**Computed basal-plane thermal expansion coefficient at 300 K and elastic constant C13 of crystals that contain tellurium**

The table below lists the basal-plane thermal expansion coefficient at 300 K and elastic constant C13 of 8 crystals that contain tellurium. All values were calculated with PET-OMAD-S in UPET.

<table>
<tr><th>crystal</th><th>basal-plane thermal expansion coefficient at 300 K (×10⁻⁶/K)</th><th>C13 (GPa)</th></tr>
<tr><td>ZnBeCdTe3 (P3m1)</td><td>0</td><td>30.1</td></tr>
<tr><td>Mg2TeS (P3m1)</td><td>4</td><td>31.4</td></tr>
<tr><td>Zn2CdTeS2 (P3m1)</td><td>4</td><td>38.9</td></tr>
<tr><td>Zn2TeSe (R3m)</td><td>5</td><td>32.3</td></tr>
<tr><td>MgZnBeTe3 (P3m1)</td><td>8</td><td>27.2</td></tr>
<tr><td>ZnBeTeSe (R3m)</td><td>9</td><td>30.8</td></tr>
<tr><td>PdTe (NiAs type)</td><td>13</td><td>83.7</td></tr>
<tr><td>InTlTe2 (I4/mcm)</td><td>33</td><td>15.6</td></tr>
</table>

- At 33 ×10⁻⁶/K, the basal-plane thermal expansion coefficient at 300 K of InTlTe2 is the largest in the table. At the other end stands ZnBeCdTe3, with 0 ×10⁻⁶/K.
- The basal-plane thermal expansion coefficient at 300 K and the elastic constant C13 show no clear relation in this table.
- Averaged over the 5 crystals that contain zinc, the basal-plane thermal expansion coefficient at 300 K is 5 ×10⁻⁶/K. For the remaining crystals the mean is 17 ×10⁻⁶/K.